This entry gives density and mean nearest-neighbour distance for 8 crystals of space group P-3m1 that contain rhodium. The values come from SevenNet-l3i5 calculations in SevenNet.

| crystal | density (g/cm³) | mean nearest-neighbour distance (Å) |
|---|---|---|
| Cs4PtRhF12 | 4.85 | 2.241 |
| Al3RhRu2 | 7.92 | 2.586 |
| RhRu2 | 11.98 | 2.656 |
| Co2Rh | 10.15 | 2.496 |
| Al3Ni2Rh | 6.59 | 2.530 |
| Al3Co2Rh | 6.77 | 2.478 |
| RhRu5 | 12.05 | 2.659 |
| Al3CuRh | 5.32 | 2.478 |

RhRu5 has the highest density in the table, 12.05 g/cm³. Cs4PtRhF12 has the lowest density, 4.85 g/cm³. Density and mean nearest-neighbour distance tend to rise together. Where the density is higher, the mean nearest-neighbour distance is mostly larger. An example that breaks the trend is Co2Rh, whose density of 10.15 g/cm³ is higher than the 7.92 g/cm³ of Al3RhRu2, but whose mean nearest-neighbour distance of 2.496 Å is smaller than the 2.586 Å of Al3RhRu2. The mean density is 10.65 g/cm³ over the 3 crystals that contain ruthenium. Over the others it is 6.74 g/cm³.